We calculated the formation energy and mean nearest-neighbour distance of 11 crystals that contain tantalum with PET-MAD-S 1.6. The calculations were run in UPET. The results are in the table. The mean atomic mass is fixed by the formula. The calculations do not change it.

\begin{tabular}{lrrr}
\hline
crystal & mean atomic mass (u) & formation energy (eV/atom) & mean nearest-neighbour distance (Å) \\
\hline
TaIrGe (half-Heusler) & 148.60 & -0.672 & 2.5960 \\
ZrTaZnPt (P4mm) & 133.16 & -0.373 & 2.7703 \\
Ta6CN2 (P312) & 125.08 & -0.952 & 2.1612 \\
TaMo3 (Fm-3m) & 117.20 & -0.115 & 2.7599 \\
TaRuN (P4/nmm) & 98.68 & -0.732 & 2.1223 \\
Ta4CN3 (Fmm2) & 97.23 & -1.170 & 2.2225 \\
TaNbMo2As4 (P-1) & 95.68 & -0.459 & 2.5468 \\
ZrTa2C3 (P-3m1) & 81.53 & -0.866 & 2.2573 \\
TaNb2P3 (Immm) & 76.61 & -0.651 & 2.4609 \\
Ta2Nb3CN4 (I4/mmm) & 70.87 & -1.042 & 2.1767 \\
Ta2NbSi6 (C2/m) & 69.26 & -0.399 & 2.6496 \\
\hline
\end{tabular}

In the table, the formation energy ranges from -1.170 eV/atom for Ta4CN3 to -0.115 eV/atom for TaMo3. So TaMo3 has the highest formation energy and Ta4CN3 the lowest formation energy. In most cases, a higher formation energy goes with a larger mean nearest-neighbour distance. There may be exceptions. Compare TaRuN with Ta4CN3. The formation energy is higher for TaRuN (-0.732 eV/atom) than for Ta4CN3 (-1.170 eV/atom). But the mean nearest-neighbour distance of TaRuN (2.1223 Å) is smaller than that of Ta4CN3 (2.2225 Å). We split the table into two groups. The 4 crystals that contain carbon have a mean formation energy of -1.008 eV/atom. The others average -0.486 eV/atom.